Table of volume per atom and bulk modulus for crystals that contain rubidium

Below are the volume per atom and bulk modulus of 11 crystals that contain rubidium. They were calculated with PBEsol. The program was VASP.

| crystal | structure | volume per atom (Å³) | bulk modulus (GPa) |
|---|---|---|---|
| RbN3 | R-3m | 23.1 | 16 |
| RbTiPBr2 | P-6m2 | 28.9 | 40 |
| RbCoF3 | cubic perovskite | 13.5 | 83 |
| CsRbPt3S4 | Fmm2 | 25.7 | 24 |
| RbCdBr3 | cubic perovskite | 32.5 | 30 |
| Rb2TeBr6 | Fm-3m | 34.2 | 13 |
| RbKF2 | P4/mmm | 20.5 | 31 |
| Rb3TaO8 | I-42m | 16.5 | 32 |
| CsRb | CsCl type | 96.3 | 2 |
| CsRb2Cl3 | P-3m1 | 31.0 | 19 |
| CsRb3 | Fm-3m | 90.9 | 3 |

The table shows a tendency. The bulk modulus mostly falls as the volume per atom grows. RbCdBr3 and RbN3 go against this tendency. The volume per atom of RbCdBr3 is larger, at 32.5 Å³ against 23.1 Å³. Yet its bulk modulus is higher, at 30 GPa against 16 GPa. The comparison of RbTiPBr2 with RbKF2 also runs against the tendency. The volume per atom is 28.9 Å³ for RbTiPBr2 and 20.5 Å³ for RbKF2, so it is larger for RbTiPBr2. The bulk modulus is 40 GPa for RbTiPBr2 and 31 GPa for RbKF2, so it is higher for RbTiPBr2. CsRb has the largest volume per atom in the table, at 96.3 Å³. RbCoF3 has the smallest, at 13.5 Å³.